Here we compare 13 crystals that contain cadmium. For each one the table gives the effective electron mass and band gap. The values come from PBE calculations in GPAW 26.7.0.

```
crystal       structure  electron mass (mₑ)  band gap (eV)
MgCd2SnO4          Pmm2               0.639            0.9
HfCdCu2O4          C2/m               0.555            1.2
MgCd2SnS4          Pmm2               0.393            1.2
MgCd2SnSe4         Pmm2               0.318            0.9
ZnCdP4             F222               0.305            0.8
Mg3CdO4              Cm               0.290            1.8
AlGaCdS4             P2               0.241            2.4
Mg6ZnCdSe8         C2/m               0.226            0.5
MgCdGe2P4           I-4               0.117            1.2
MgZn2CdSe4        P-42m               0.110            1.2
MgCd3Se4          P-43m               0.100            1.0
MgZn2CdTe3Se         Pm               0.098            0.9
CdGeP2            I-42d               0.062            0.6
```

The band gap neither rises nor falls in any clear way with the effective electron mass here. MgCd2SnO4 has the largest effective electron mass in the table, at 0.639 mₑ. CdGeP2 has the smallest, at 0.062 mₑ. With PBE, band gaps usually come out smaller than measured values.